## Computed defect formation energy and gap between filled and empty levels for a set of point defects in crystals that contain selenium

The following values of defect formation energy and gap between filled and empty levels for 12 point defects in crystals that contain selenium are calculated, not measured. The calculations used PBE+D3(BJ) as implemented in the unnamed plane-wave code.

```
crystal,crystal structure,defect,defect formation energy (eV),gap between filled and empty levels (eV)
WMoSe2S2,P-6m2,"Mo vacancy, cell of 23 atoms",6.807,0.000
Mo4TeSe7,P3m1,"Te-on-Mo antisite (site 4 of 4), cell of 48 atoms",5.149,0.000
WMo3Se6S2,Cm,"Se vacancy (site 5 of 6), cell of 23 atoms",3.138,0.186
Ga3InSe3S,P3m1,"Ga vacancy (next to 1 Ga and 3 S), +2% biaxial strain in the (0001) plane, cell of 31 atoms",2.772,0.000
Ga2In2Se3S,P3m1,"Se vacancy (site 1 of 3), +1% biaxial strain in the (0001) plane, cell of 31 atoms",1.998,0.499
Ga3InSe4,P3m1,"In interstitial, cell of 33 atoms",1.962,0.000
WMoSeS3,P3m1,"O interstitial, cell of 25 atoms",1.632,0.593
GaSe,R3m,"Ga vacancy (site 1 of 2), +2% biaxial strain in the (0001) plane, cell of 63 atoms",1.274,0.000
Ga3InTe2Se2,P3m1,"Ga interstitial, cell of 33 atoms",1.222,0.000
InSe,P6_3/mmc,"Se interstitial, −4.5% biaxial strain in the (0001) plane, cell of 33 atoms",1.190,1.012
Bi3Sb3Te5Se4,Cm,"Se interstitial, cell of 31 atoms",0.872,0.181
ZrSe2,CdI2 type,"F interstitial, cell of 25 atoms",-1.664,0.000
```

The gap between filled and empty levels shows no obvious dependence on the defect formation energy across the table. Crystals that contain molybdenum, of which there are 4, have a mean defect formation energy of 4.181 eV. The rest average 1.203 eV. The defect formation energy of the Se vacancy in Ga2In2Se3S, 1.998 eV, is close to that of the In interstitial in Ga3InSe4, 1.962 eV. Their gap between filled and empty levels, however, is quite different, at 0.499 eV and 0.000 eV. In terms of defect formation energy, the Mo vacancy in WMoSe2S2 comes top with 6.807 eV and the F interstitial in ZrSe2 bottom with −1.664 eV.